Table of work function and density of states near the Fermi level for films with (110) faces

This table covers 9 films with (110) faces. Listed are work function and density of states near the Fermi level, calculated at the r2SCAN+rVV10 level with VASP. Structural relaxation was done separately, with r2SCAN, before these runs.

```json
[
  {"crystal": "NiRu(110)", "crystal structure": "P4/mmm", "film": "10.9 Å", "work function (eV)": 4.967, "DOS within 0.2 eV of the Fermi level (states/eV per atom)": 1.4},
  {"crystal": "PtRu(110)", "crystal structure": "P4/mmm", "film": "9.5 Å", "work function (eV)": 5.387, "DOS within 0.2 eV of the Fermi level (states/eV per atom)": 1.4},
  {"crystal": "Ta(110)", "crystal structure": "bcc", "film": "7.0 Å", "work function (eV)": 4.944, "DOS within 0.2 eV of the Fermi level (states/eV per atom)": 1.3},
  {"crystal": "Ir(110)", "crystal structure": "fcc", "film": "12.2 Å", "work function (eV)": 5.059, "DOS within 0.2 eV of the Fermi level (states/eV per atom)": 1.2},
  {"crystal": "TiFe(110)", "crystal structure": "CsCl type", "film": "12.4 Å", "work function (eV)": 4.630, "DOS within 0.2 eV of the Fermi level (states/eV per atom)": 0.6},
  {"crystal": "WAs(110)", "crystal structure": "I4_1md", "film": "5.9 Å", "work function (eV)": 4.543, "DOS within 0.2 eV of the Fermi level (states/eV per atom)": 0.5},
  {"crystal": "Al3Ru2(110)", "crystal structure": "I4/mmm", "film": "6.5 Å", "work function (eV)": 4.656, "DOS within 0.2 eV of the Fermi level (states/eV per atom)": 0.5},
  {"crystal": "TiTaSi4(110)", "crystal structure": "F222", "film": "4.1 Å", "work function (eV)": 3.868, "DOS within 0.2 eV of the Fermi level (states/eV per atom)": 0.5},
  {"crystal": "TaC(110)", "crystal structure": "zinc blende", "film": "13.6 Å", "work function (eV)": 4.163, "DOS within 0.2 eV of the Fermi level (states/eV per atom)": 0.3}
]
```

Crystals with a higher density of states near the Fermi level mostly have a larger work function as well. NiRu(110) and Ir(110) run against this tendency. NiRu(110) has the higher density of states near the Fermi level, 1.4 states/eV per atom against 1.2 states/eV per atom, yet its work function is smaller: 4.967 eV against 5.059 eV.